Below are the calculated ionisation energy, surface energy, electron affinity and mean nearest-neighbour distance of 9 films with (001) faces. All values come from r2SCAN calculations in the unnamed code.

| crystal | crystal structure | film | ionisation energy (eV) | surface energy (J/m²) | electron affinity (eV) | mean nearest-neighbour distance (Å) |
|---|---|---|---|---|---|---|
| MgTaNbO6(001) | P-42_1m | 9.2 Å | 7.9 | 2.2 | 5.74 | 1.88 |
| GaInO3(001) | C2/m | 17.7 Å | 6.7 | 1.6 | 5.59 | 1.89 |
| ZnSnO3(001) | C2/m | 5.9 Å | 7.9 | 0.8 | 5.36 | 1.93 |
| Ga2O3(001) | C2/m | 11.3 Å | 7.1 | 1.3 | 5.30 | 1.84 |
| AgCl(001) | rock salt | 11.1 Å | 5.8 | 0.2 | 4.13 | 2.74 |
| LaAs(001) | rock salt | 9.2 Å | 3.8 | 0.6 | 3.64 | 3.04 |
| PbSe(001) | rock salt | 15.6 Å | 4.6 | 0.2 | 3.59 | 2.95 |
| ZrSiO4(001) | I4_1/a | 13.1 Å | 7.7 | 1.1 | 3.17 | 1.73 |
| BaO(001) | rock salt | 11.0 Å | 3.2 | 0.4 | 0.70 | 2.58 |

The mean nearest-neighbour distance ranges from 1.73 Å for ZrSiO4(001) to 3.04 Å for LaAs(001). The mean nearest-neighbour distance and the surface energy tend to run in opposite directions: a larger mean nearest-neighbour distance usually comes with a lower surface energy. The tendency fails for MgTaNbO6(001) and ZrSiO4(001). Although MgTaNbO6(001) has the larger mean nearest-neighbour distance, 1.88 Å against 1.73 Å, its surface energy of 2.2 J/m² is higher than the 1.1 J/m² of ZrSiO4(001).